## Mean nearest-neighbour distance and density of crystals of space group P-3m1

We have now calculated the mean nearest-neighbour distance and density for 6 crystals of space group P-3m1, using rVV10 in the unnamed plane-wave code, and the results are collected in the table.

```
crystal      mean nearest-neighbour distance (Å)  density (g/cm³)
Bi2Se                                      3.068             8.47
Ga2GeBi2Te7                                2.995             6.66
Ga2GeBi2S7                                 2.652             5.20
Ga2GeBi2Se7                                2.788             6.32
HfTiS4                                     2.510             4.63
PtSnSe4                                    2.679             7.19
```

None of the other crystals reaches the density of Bi2Se, which is 8.47 g/cm³, and none goes below that of HfTiS4, which is 4.63 g/cm³. Where the mean nearest-neighbour distance is larger, the density is usually higher too.

The trend does not hold for Ga2GeBi2Te7 compared with PtSnSe4. With 2.995 Å against 2.679 Å, Ga2GeBi2Te7 has the larger mean nearest-neighbour distance, but its density of 6.66 g/cm³ is lower than that of PtSnSe4, which is 7.19 g/cm³. If we take only the 3 crystals that contain selenium, their mean density is 7.33 g/cm³, while the rest of the table averages 5.50 g/cm³.